# Calculated estimated Vickers hardness, lattice parameter a and Poisson's ratio for crystals of space group P-43m that contain arsenic

The table below lists estimated Vickers hardness, lattice parameter a and Poisson's ratio for 9 crystals of space group P-43m that contain arsenic. All values were calculated with PET-MAD-S 1.6 in UPET 0.3.1.

```
crystal   estimated Vickers hardness (GPa)  a (Å)  Poisson's ratio
B4SbAs3                                 16   4.91             0.16
GaAl3As4                                 6   5.68             0.25
Al4SbAs3                                 6   5.81             0.25
GaIn3As4                                 4   6.00             0.28
In4SbAs3                                 3   6.21             0.31
AlIn3As4                                 4   5.99             0.29
InB3As4                                 10   5.15             0.23
Ga4SbAs3                                 6   5.79             0.23
Ga4AsP3                                  7   5.50             0.24
```

The Poisson's ratio of In4SbAs3 is the highest here, 0.31. The Poisson's ratio of B4SbAs3 is the lowest, 0.16. Crystals with a higher Poisson's ratio mostly have a lower estimated Vickers hardness. It is a tendency, not a strict rule. Ga4AsP3 is one case that doesn't fit. Its Poisson's ratio of 0.24 is higher than the 0.23 of Ga4SbAs3. Its estimated Vickers hardness of 7 GPa is higher than the 6 GPa of Ga4SbAs3.